# Computed minimum direct gap and effective electron mass for crystals of space group R3m

For 7 crystals of space group R3m, we calculated the minimum direct gap and effective electron mass. The calculations used LDA and were carried out in GPAW. These calculations start from structures relaxed with PBEsol.

| crystal | minimum direct gap (eV) | electron mass (mₑ) |
|---|---|---|
| Tl3AsS3 | 0.7 | 0.3 |
| AgCNO | 1.6 | 0.7 |
| NbCu3Se3S | 1.8 | 1.0 |
| SiGe4SnN8 | 2.0 | 0.2 |
| BaSrHf2O6 | 3.5 | 0.5 |
| NaCNO | 4.4 | 0.6 |
| KCNO | 4.4 | 0.7 |

There is no clear link between the effective electron mass and the minimum direct gap in these crystals. The effective electron mass is largest for NbCu3Se3S (1.0 mₑ) and smallest for SiGe4SnN8 (0.2 mₑ).